**Crystals of space group P6/mmm and their density, mean nearest-neighbour distance and density of states near the Fermi level**

The table lists the density, mean nearest-neighbour distance and density of states near the Fermi level of 8 crystals of space group P6/mmm, as calculated with vdW-DF-cx in SIESTA.

```
crystal  density (g/cm³)  mean nearest-neighbour distance (Å)  DOS within 0.2 eV of the Fermi level (states/eV per atom)
TlBi2             10.776                                 3.33                                                        0.5
TlPb2             11.106                                 3.29                                                        0.5
CaPd5              8.983                                 2.71                                                        0.9
ScPt5             16.172                                 2.70                                                        0.8
VP2                4.794                                 2.47                                                        0.9
ZrBe5              3.612                                 2.25                                                        0.3
ZnBe5              3.289                                 2.19                                                        0.2
MgB2               2.607                                 2.03                                                        0.2
```

With 3.33 Å, the mean nearest-neighbour distance of TlBi2 is the largest in the table. That of MgB2, 2.03 Å, is the smallest. A general tendency is observed for the density and the mean nearest-neighbour distance to rise together. The tendency is not followed by ScPt5 and TlBi2. Although the density of ScPt5 is higher (16.172 g/cm³ against 10.776 g/cm³), its mean nearest-neighbour distance is smaller than that of TlBi2 (2.70 Å against 3.33 Å).